The table lists substitution energy and density of states near the Fermi level for 9 lutetium-doped crystals. All values were calculated with r2SCAN in VASP.

| crystal | crystal structure | defect | substitution energy (eV) | DOS within 0.4 eV of the Fermi level (states/eV per atom) |
|---|---|---|---|---|
| YC2 | I4/mmm | Lu-doped, cell of 24 atoms | 0.229 | 0.247 |
| Pt | fcc | Lu-doped, cell of 36 atoms | -4.164 | 1.337 |
| SrCu4As2 | R-3m | Lu-doped, cell of 28 atoms | 0.415 | 0.197 |
| ThTiB4 | Cmmm | Lu-doped, cell of 24 atoms | 0.149 | 0.328 |
| VO2 | P4_2/mnm | Lu-doped, cell of 24 atoms | -1.721 | 0.370 |
| YB4 | P4/mbm | Lu-doped, cell of 40 atoms | 0.351 | 0.110 |
| NbN | WC type | Lu-doped, cell of 36 atoms | 0.841 | 0.264 |
| MoN | P6_3/mmc | Lu-doped, cell of 32 atoms | -2.129 | 0.382 |
| ThPt2 | cubic Laves | Lu-doped, cell of 24 atoms | -0.532 | 0.609 |

For density of states near the Fermi level, the top value is 1.337 states/eV per atom, for Lu-doped Pt. The bottom value is 0.110 states/eV per atom, for Lu-doped YB4. A higher density of states near the Fermi level mostly goes with a lower substitution energy in this table. An example that breaks the trend is Lu-doped NbN, whose density of states near the Fermi level of 0.264 states/eV per atom is higher than the 0.110 states/eV per atom of Lu-doped YB4, but whose substitution energy of 0.841 eV is higher than the 0.351 eV of Lu-doped YB4.